## Crystals that contain nitrogen compared by shear modulus, minimum optical phonon frequency and density

Unnamed-code calculations with PBEsol give the shear modulus, minimum optical phonon frequency and density of the 10 crystals that contain nitrogen listed here.

| crystal | structure | shear modulus (GPa) | min. optical phonon at Γ (cm⁻¹) | density (g/cm³) |
|---|---|---|---|---|
| YAl2GaN4 | Pm | 64.0 | 118.24 | 4.50 |
| YSc4InN6 | Cm | 131.3 | 119.98 | 5.42 |
| Sc2AlIn2N5 | Cm | 119.8 | 119.89 | 6.19 |
| Ti4MoN5 | C2/m | 176.4 | 118.40 | 6.32 |
| Zr2NbC2N | P-3m1 | 187.5 | 144.77 | 7.33 |
| Y4TaN5 | I4 | 132.2 | 150.41 | 7.55 |
| NbMoN2 | Pmm2 | 208.5 | 202.82 | 8.78 |
| MoN | P6_3/mmc | 235.2 | 115.96 | 9.31 |
| V2W3N5 | P-6m2 | 237.1 | 79.47 | 12.75 |
| TaRuN | P4/nmm | 170.3 | 73.23 | 13.92 |

The shear modulus is highest for V2W3N5, at 237.1 GPa, and lowest for YAl2GaN4, at 64.0 GPa. Crystals with a higher shear modulus mostly have a higher density as well. An exception is NbMoN2: its shear modulus is higher than that of TaRuN (208.5 GPa against 170.3 GPa), yet its density is lower (8.78 g/cm³ against 13.92 g/cm³). A mean shear modulus of 109.2 GPa holds for the 3 crystals that contain yttrium, compared with 190.7 GPa for the others.